Minimum direct gap and mean nearest-neighbour distance of crystals that contain nitrogen

We calculated minimum direct gap and mean nearest-neighbour distance for 13 crystals that contain nitrogen. All values come from r2SCAN+D3(BJ) calculations carried out in the unnamed plane-wave code.

| crystal | structure | minimum direct gap (eV) | mean nearest-neighbour distance (Å) |
|---|---|---|---|
| Y3Sc4GaN8 | Pmmm | 0.54 | 2.261 |
| H4C9SN2 | C2/m | 0.83 | 1.244 |
| H3C4S3N | P2_1/c | 0.85 | 1.352 |
| B2AsN | Amm2 | 0.89 | 1.607 |
| ScAlN2 | P4/mmm | 1.11 | 2.145 |
| YSc2Ga2N5 | Imm2 | 1.43 | 2.171 |
| AlB2N3 | R32 | 1.76 | 1.523 |
| CdH14C14N2Cl2O | P-1 | 2.15 | 1.251 |
| Ge3N4 | P31c | 2.90 | 1.828 |
| AlBN2 | Imm2 | 3.31 | 1.622 |
| Ge2N2O | Cmc2_1 | 3.62 | 1.782 |
| LiC2N3 | Cmcm | 4.54 | 1.358 |
| H4CN2O | P2_1/c | 5.27 | 1.092 |

The minimum direct gap ranges from 0.54 eV for Y3Sc4GaN8 to 5.27 eV for H4CN2O. Within this set, there is no evident tendency linking mean nearest-neighbour distance with minimum direct gap.